## Maximum atomic spin moment and density of states near the Fermi level of films with (001) faces

Calculations with PW91, run in SIESTA 5.4.2, supply the maximum atomic spin moment and density of states near the Fermi level of the 9 films with (001) faces in the table. The crystal structures rest on a relaxation with PBEsol, carried out before the present calculations.

| crystal | crystal structure | film | max. spin moment of an atom (μB) | DOS within 0.2 eV of the Fermi level (states/eV per atom) |
|---|---|---|---|---|
| Co(001) | fcc | 20.8 Å | 1.843 | 1.115 |
| Ni2Cu3(001) | C2/m | 10.6 Å | 0.305 | 0.913 |
| Y4CrNi3(001) | – | 11 Å, Cr at the surface | 4.209 | 0.889 |
| FeGe(001) | P2_13 | 4.6 Å | 2.196 | 0.834 |
| Mn3Fe2O5(001) | – | 11 Å, Fe at the surface | 4.163 | 0.784 |
| FeB(001) | Pnma | 9.9 Å | 2.214 | 0.659 |
| Mn3Co2O5(001) | – | 11 Å, Co at the surface | 4.096 | 0.615 |
| MnO(001) | – | 11 Å, Mn at the surface | 4.537 | 0.311 |
| Mg2Mn3O5(001) | – | 11 Å, Mg at the surface | 4.424 | 0.259 |

At the top of the range in density of states near the Fermi level stands Co(001) with 1.115 states/eV per atom. At the bottom stands Mg2Mn3O5(001) with 0.259 states/eV per atom. The maximum atomic spin moment and the density of states near the Fermi level mostly move in opposite directions in this table. One exception involves Y4CrNi3(001) and FeB(001). Although Y4CrNi3(001) has the larger maximum atomic spin moment, with 4.209 μB against 2.214 μB, its density of states near the Fermi level of 0.889 states/eV per atom is higher than that of FeB(001), 0.659 states/eV per atom.